**A table of computed change in volume per atom, density of states near the Fermi level and distance to the site's neighbours for molybdenum-doped crystals**

This table gives computed change in volume per atom, density of states near the Fermi level and distance to the site's neighbours for 6 molybdenum-doped crystals. The calculations used HISS as implemented in the unnamed plane-wave code.

| crystal | crystal structure | defect | change in volume (%) | DOS within 0.4 eV of the Fermi level (states/eV per atom) | mean distance to neighbours (Å) |
|---|---|---|---|---|---|
| HfB2 | P6/mmm | Mo-doped, cell of 24 atoms | -1.78 | 0.12 | 2.47 |
| Cu3AsSe4 | I-42m | Mo-doped, cell of 32 atoms | 0.29 | 0.09 | 2.35 |
| TiPt3 | Cu3Au type | Mo-doped, cell of 32 atoms | 0.45 | 0.26 | 2.78 |
| V3Ni | Pm-3n | Mo-doped, cell of 32 atoms | 0.82 | 0.75 | 2.70 |
| VRh | P4/mmm | Mo-doped, cell of 32 atoms | 1.16 | 0.60 | 2.63 |
| TiCr2 | cubic Laves | Mo-doped, cell of 24 atoms | 1.79 | 0.38 | 2.47 |

A higher density of states near the Fermi level usually goes with a larger change in volume per atom in this set. Compare Mo-doped V3Ni with Mo-doped TiCr2. The density of states near the Fermi level is higher for Mo-doped V3Ni (0.75 states/eV per atom against 0.38 states/eV per atom). The change in volume per atom is smaller for Mo-doped V3Ni (0.82 % against 1.79 %). The density of states near the Fermi level reaches its maximum of 0.75 states/eV per atom for Mo-doped V3Ni. Its minimum, 0.09 states/eV per atom, belongs to Mo-doped Cu3AsSe4.